# Elastic constant C13, band gap, transverse speed of sound and Poisson's ratio for a set of crystals of space group P6_3/mmc

Here we look at 10 crystals of space group P6_3/mmc. Their elastic constant C13, band gap, transverse speed of sound and Poisson's ratio were calculated in Quantum ESPRESSO 7.5 with PBEsol, and the table below shows the results.

| crystal | C13 (GPa) | band gap (eV) | transverse speed of sound (km/s) | Poisson's ratio |
|---|---|---|---|---|
| ZrOs2 | 205.5 | 0.00 | 2.486 | 0.3452 |
| ZrAs | 101.2 | 0.00 | 3.191 | 0.2705 |
| NiRu2 | 178.4 | 0.00 | 3.446 | 0.3011 |
| Ti3Al | 68.8 | 0.00 | 3.705 | 0.2879 |
| ScOs2 | 210.2 | 0.00 | 2.188 | 0.3748 |
| Li3As | 2.8 | 0.55 | 3.522 | 0.1642 |
| Li3P | 3.6 | 0.60 | 4.865 | 0.1637 |
| AlInS3 | 48.2 | 1.09 | 2.909 | 0.3295 |
| KO | 16.1 | 2.28 | 2.534 | 0.2808 |
| SrIF | 19.7 | 3.59 | 2.119 | 0.2666 |

If you plot the elastic constant C13 against the Poisson's ratio, most points follow a rising trend, so a higher Poisson's ratio usually means a higher elastic constant C13. Contrary to this tendency, AlInS3 has a higher Poisson's ratio than ZrAs (0.3295 against 0.2705), while its elastic constant C13 is lower (48.2 GPa against 101.2 GPa). The Poisson's ratio ranges from 0.1637 for Li3P up to 0.3748 for ScOs2.